We look at 13 films that contain indium. Their mean nearest-neighbour distance, band gap and surface energy were calculated with PBEsol. The code was Quantum ESPRESSO.

| crystal | crystal structure | film | mean nearest-neighbour distance (Å) | band gap (eV) | surface energy (J/m²) |
|---|---|---|---|---|---|
| In2S3(0001) | R-3c | 11.7 Å | 2.556 | 0.8 | 0.194 |
| GaInS3(11-20) | R3c | 12.7 Å | 2.294 | 1.4 | 0.262 |
| Ga2InN3(100) | Cmc2_1 | 5.0 Å | 1.903 | 1.2 | 1.799 |
| Al2In2BAs5(010) | Cm | 6.0 Å | 2.338 | 0.3 | 0.678 |
| Ga3InN4(010) | Cm | 4.9 Å | 1.907 | 0.9 | 1.718 |
| InN(110) | rock salt | 6.6 Å | 2.214 | 0.0 | 1.609 |
| YInN2(110) | P4/mmm | 9.5 Å | 2.311 | 0.0 | 0.925 |
| Y2ScInN4(110) | P4mm | 11.9 Å | 2.266 | 0.9 | 0.982 |
| Al3In2As3P2(11-20) | R3m | 4.1 Å | 2.389 | 1.8 | 0.594 |
| In4CuAg(100) | I422 | 13.5 Å | 2.737 | 0.0 | 0.693 |
| ScInN2(100) | C2/m | 14.5 Å | 2.198 | 0.0 | 2.171 |
| AlGaIn2N4(11-20) | R3m | 5.0 Å | 1.936 | 0.5 | 1.614 |
| In2AsP(11-20) | R3m | 8.5 Å | 2.559 | 1.0 | 0.589 |

ScInN2(100) has the highest surface energy, at 2.171 J/m². In2S3(0001) has the lowest, at 0.194 J/m². Compare mean nearest-neighbour distance and surface energy. In most cases, the crystal with the larger mean nearest-neighbour distance has the lower surface energy. Compare In4CuAg(100) with GaInS3(11-20). In4CuAg(100) has the larger mean nearest-neighbour distance: 2.737 Å against 2.294 Å. Its surface energy is higher, though: 0.693 J/m² against 0.262 J/m².